## Summary of formation energy and volume per atom for crystals that contain silicon

The formation energy and volume per atom of 13 crystals that contain silicon were calculated with VASP 6.6.1 at the PBE level and are collected in the table. Unlike the other columns, the mean atomic mass comes straight from the formula rather than from the calculations.

<table>
<tr><th>crystal</th><th>formation energy (eV/atom)</th><th>mean atomic mass (u)</th><th>volume per atom (Å³)</th></tr>
<tr><td>SiO2 (Fddd)</td><td>-2.795</td><td>20.03</td><td>14.0</td></tr>
<tr><td>Si5Ge3 (P-43m)</td><td>0.020</td><td>44.79</td><td>21.5</td></tr>
<tr><td>HfCo2PdSi4 (Pm)</td><td>-0.420</td><td>64.39</td><td>13.9</td></tr>
<tr><td>Mn3Rh4Si3 (Cmc2_1)</td><td>-0.432</td><td>66.07</td><td>13.9</td></tr>
<tr><td>Si5Ge2C3 (I-4m2)</td><td>0.206</td><td>32.17</td><td>14.1</td></tr>
<tr><td>Ta2Si (I4/mcm)</td><td>-0.553</td><td>129.99</td><td>16.2</td></tr>
<tr><td>Si14SnPb (P-42m)</td><td>0.141</td><td>44.94</td><td>22.4</td></tr>
<tr><td>NiPt7Si4Ge4 (Pm)</td><td>-0.537</td><td>114.19</td><td>15.8</td></tr>
<tr><td>V10Si3Ge3 (Fmm2)</td><td>-0.459</td><td>50.72</td><td>13.5</td></tr>
<tr><td>HfNb3Si2C6 (P3m1)</td><td>-0.041</td><td>48.79</td><td>13.3</td></tr>
<tr><td>Sm3Fe2Si2Ge (Cmcm)</td><td>-0.605</td><td>86.45</td><td>19.8</td></tr>
<tr><td>HfFePdSi2 (I-4m2)</td><td>-0.608</td><td>79.39</td><td>14.7</td></tr>
<tr><td>Li2CdSiS4 (I-4)</td><td>-0.979</td><td>35.33</td><td>21.3</td></tr>
</table>

At the top end, Si5Ge2C3 reaches a formation energy of 0.206 eV/atom, and at the bottom end SiO2 has -2.795 eV/atom. In this table there is no clear relation between mean atomic mass and formation energy.